For 9 crystals of space group R-3m that contain hydrogen, Poisson's ratio and band gap were calculated with VASP at the PBEsol level, and the results are collected below. The mean atomic mass is not a calculated result but follows from the formula.

```
crystal   Poisson's ratio  mean atomic mass (u)  band gap (eV)
Pb2HN                0.29                 107.4          0.000
Cs2HF                0.27                  71.5          3.142
Sr2HN                0.21                  47.6          1.743
BaPbH6               0.34                  43.8          0.000
AgHF2                0.47                  36.7          1.407
GaIn3H12             0.18                  26.6          0.280
Na2HCl               0.25                  20.6          3.879
AlGa3H12             0.15                  15.5          0.581
Sc3GaH12             0.36                  13.5          0.992
```

For Poisson's ratio, the range runs from 0.15 for AlGa3H12 up to 0.47 for AgHF2. In this table, mean atomic mass and Poisson's ratio show no clear relation to each other.